**Density of states near the Fermi level and change in volume per atom of point defects in crystals that contain oxygen**

Calculations with PBEsol in VASP 6.6.1 supplied the density of states near the Fermi level and change in volume per atom shown for the 16 point defects in crystals that contain oxygen in this table.

```
crystal	crystal structure	defect	DOS within 0.4 eV of the Fermi level (states/eV per atom)	change in volume (%)
Ru3PbO8	C2/m	Bi-doped, cell of 24 atoms	0.652	5.52
CoPtO2	R-3m	Ag-doped, cell of 28 atoms	0.426	3.70
PtIrO4	Cmmm	F-doped, cell of 24 atoms	0.547	1.29
CoNiO2	R-3m	Cu-doped, cell of 28 atoms	0.747	1.56
Sr2ZrRuO6	I4/m	16.7% F	0.365	2.36
FeHO2	Pnma	6.25% N	0.486	0.21
Hf2CO	R-3m	Nb-doped, cell of 28 atoms	0.284	-0.45
TiVO4	P-42_1m	Ta-doped, cell of 24 atoms	0.350	2.90
IrRuO4	Cmmm	Cl-doped, −1.5% biaxial strain in the (100) plane, cell of 24 atoms	0.507	3.74
BaTi2As2O	P4/mmm	Cl-doped, cell of 24 atoms	0.648	3.38
Ba2NbFeO6	P4/mmm	16.7% Cl	0.252	21.10
Cr2CoO4	spinel	Ga-doped, cell of 28 atoms	0.324	-0.12
Zr3O	P6_322	N-doped, cell of 24 atoms	0.712	0.22
ReW2O9	Cmmm	P-doped, cell of 24 atoms	0.076	5.25
LiFeO2	I4_1/amd	Zn-doped, cell of 32 atoms	0.596	0.72
ReMoO6	P4mm	4.17% F	0.203	0.58
```

The change in volume per atom ranges from -0.45 % for Nb-doped Hf2CO to 21.10 % for Ba2NbFeO6 with 16.7% Cl. Plotted against each other, the density of states near the Fermi level and the change in volume per atom of these crystals scatter without a clear trend. The 3 crystals that contain iron have a mean change in volume per atom of 7.34 %, while the remaining ones average 2.30 %.